For 11 films with (100) faces, the work function and density of states near the Fermi level were computed at the r2SCAN level with VASP. The table gives the results. All crystals entered the calculations in structures previously relaxed with PBEsol.

| crystal | crystal structure | film | work function (eV) | DOS within 0.2 eV of the Fermi level (states/eV per atom) |
|---|---|---|---|---|
| NiSi2P3(100) | Imm2 | 10.5 Å | 5.427 | 0.417 |
| RuP(100) | Pnma | 8.2 Å | 4.959 | 0.740 |
| SbSe3(100) | P4/mmm | 11.6 Å | 4.884 | 0.497 |
| HfWO4(100) | Cmmm | 10.1 Å | 4.778 | 0.453 |
| Pd2SiGe(100) | Pmn2_1 | 6.9 Å | 4.527 | 0.335 |
| NiPdGe2(100) | Pmn2_1 | 5.3 Å | 4.413 | 0.426 |
| TiVSi2Ge2(100) | C2 | 4.2 Å | 4.394 | 0.496 |
| YCo2Ge2(100) | I4/mmm | 5.9 Å | 4.154 | 0.796 |
| LaCu2Si2(100) | I4/mmm | 4.1 Å | 3.730 | 0.363 |
| BaPtSi3(100) | I4mm | 6.6 Å | 3.696 | 0.449 |
| TiAg(100) | P4/nmm | 8.6 Å | 3.567 | 0.750 |

Of all entries, YCo2Ge2(100) has the highest density of states near the Fermi level, 0.796 states/eV per atom, and Pd2SiGe(100) the lowest, 0.335 states/eV per atom. The density of states near the Fermi level and the work function show no clear relation in this table.